The table lists the calculated elastic constant C44, elastic constant C13 and elastic constant C11 of 11 crystals that contain aluminium, obtained at the MACE-MPA-0 level with MACE. The column of mean atomic masses derived from the formulas, not from the calculations.

```
crystal	structure	C44 (GPa)	mean atomic mass (u)	C13 (GPa)	C11 (GPa)
AlGa4In3As8	R3m	21.6	78.1	31.75	96.9
AlGaAg2O4	P-3m1	29.2	47.1	67.08	241.5
Al3GaIn3P7	R3m	30.5	50.9	46.63	136.9
ScAl2GaS6	R3	32.9	36.1	57.32	145.6
ZnAlGaSe4	I-4	33.8	68.3	33.01	61.2
Y2AlInN4	P-4m2	40.6	47.0	83.79	226.8
Ce2AlRuO6	P4/mmm	46.3	50.4	129.56	272.6
Al2FeCoAs2	R-3m	55.3	53.1	58.36	129.6
Al2GaBN4	P3m1	79.5	23.8	83.30	230.8
AlInPt6	P4/mmm	87.4	164.0	175.26	256.5
Y2ScAlN4	R-3m	110.6	38.2	84.41	338.1
```

Broadly, the crystals with the higher elastic constants C13 were also those with the higher elastic constants C11. The tendency did not hold for Y2AlInN4 and AlGaAg2O4. Although Y2AlInN4 had the higher elastic constant C13, 83.79 GPa against 67.08 GPa, its elastic constant C11 was lower (226.8 GPa against 241.5 GPa). For the 6 crystals that contain gallium, the average elastic constant C13 was 53.18 GPa. The remaining crystals averaged 106.28 GPa.